Table of Fermi velocity and density of states near the Fermi level for crystals of space group F-43m

This entry records Fermi velocity and density of states near the Fermi level of 14 crystals of space group F-43m. The values were calculated with PBEsol, using FLEUR. The crystal structures had been relaxed with PBE beforehand. Mean atomic masses were taken from the formulas and were not a result of the calculations.

\begin{tabular}{lrrr}
\hline
crystal & mean atomic mass (u) & mean Fermi velocity (×10⁵ m/s) & DOS within 0.2 eV of the Fermi level (states/eV per atom) \\
\hline
Sc2AgSn & 79.12 & 1.44 & 1.675 \\
Mn2FeCo & 56.16 & 1.74 & 1.112 \\
AlCu2Mo & 62.51 & 2.58 & 0.915 \\
MnCoNiGe & 61.30 & 2.88 & 0.940 \\
MnCoNiSi & 50.16 & 2.92 & 0.919 \\
MnCoNiPb & 94.94 & 3.13 & 0.862 \\
MnCoNiSn & 72.82 & 3.20 & 0.871 \\
AlCu2Ru & 63.79 & 4.83 & 0.397 \\
GaNiCuPd & 74.60 & 5.47 & 0.549 \\
Ni2AgSn & 85.99 & 5.60 & 0.636 \\
NiCuPdSn & 86.84 & 6.95 & 0.502 \\
Li2AlPd & 36.82 & 8.34 & 0.376 \\
AgAu2Sn & 155.13 & 9.42 & 0.272 \\
Li2AuGe & 70.87 & 9.51 & 0.265 \\
\hline
\end{tabular}

The highest density of states near the Fermi level was found for Sc2AgSn, at 1.675 states/eV per atom. The lowest density of states near the Fermi level was that of Li2AuGe, at 0.265 states/eV per atom. In most pairs of crystals, the one with the higher density of states near the Fermi level had the lower Fermi velocity. Ni2AgSn and AlCu2Ru did not fit the tendency. Ni2AgSn had the higher density of states near the Fermi level, 0.636 states/eV per atom against 0.397 states/eV per atom, and still the higher Fermi velocity, 5.60 ×10⁵ m/s against 4.83 ×10⁵ m/s. With one element moving down its group, as in MnCoNiSi 0.919 states/eV per atom, MnCoNiGe 0.940 states/eV per atom, MnCoNiSn 0.871 states/eV per atom, MnCoNiPb 0.862 states/eV per atom, the density of states near the Fermi level showed no steady trend.